Here you will find calculated values of the elastic constant C12, Young's modulus and minimum optical phonon frequency for 14 crystals of two elements. The calculations were done with PBE in VASP 6.6.1.

\begin{tabular}{lrrrr}
\hline
crystal & structure & C12 (GPa) & Young's modulus (GPa) & min. optical phonon at Γ (cm⁻¹) \\
\hline
HfSe2 & I-42d & -0.7 & 13 & 43.3 \\
In2Cd & antifluorite & 28.6 & 14 & 79.4 \\
LaBi3 & Cu3Au type & 50.4 & 29 & 68.0 \\
PdS & P4\_2/mmc & 45.0 & 59 & 108.8 \\
Na2O & antifluorite & 16.8 & 74 & 231.2 \\
V3S2 & R32 & 119.0 & 105 & 165.9 \\
Nb3Au & Pm-3n & 103.4 & 180 & 77.9 \\
NiPt3 & Cu3Au type & 191.4 & 223 & 115.2 \\
RuSe2 & Pa-3 & 55.8 & 230 & 131.1 \\
SnO2 & Pa-3 & 127.3 & 252 & 97.0 \\
Be2C & antifluorite & 17.7 & 499 & 634.1 \\
TaN & NiAs type & 225.1 & 529 & 112.2 \\
TaN & WC type & 203.3 & 582 & 511.6 \\
SiC7 & P-43m & 145.9 & 755 & 525.6 \\
\hline
\end{tabular}

TaN (NiAs type) has the highest elastic constant C12 in this set, 225.1 GPa, while HfSe2 has the lowest, −0.7 GPa. Looking at the elastic constant C12 and the Young's modulus side by side, the two tend to rise together. Not every pair follows the trend. V3S2, whose elastic constant C12 is higher than that of Be2C (119.0 GPa versus 17.7 GPa), has a Young's modulus of 105 GPa, which is lower than the 499 GPa found for Be2C.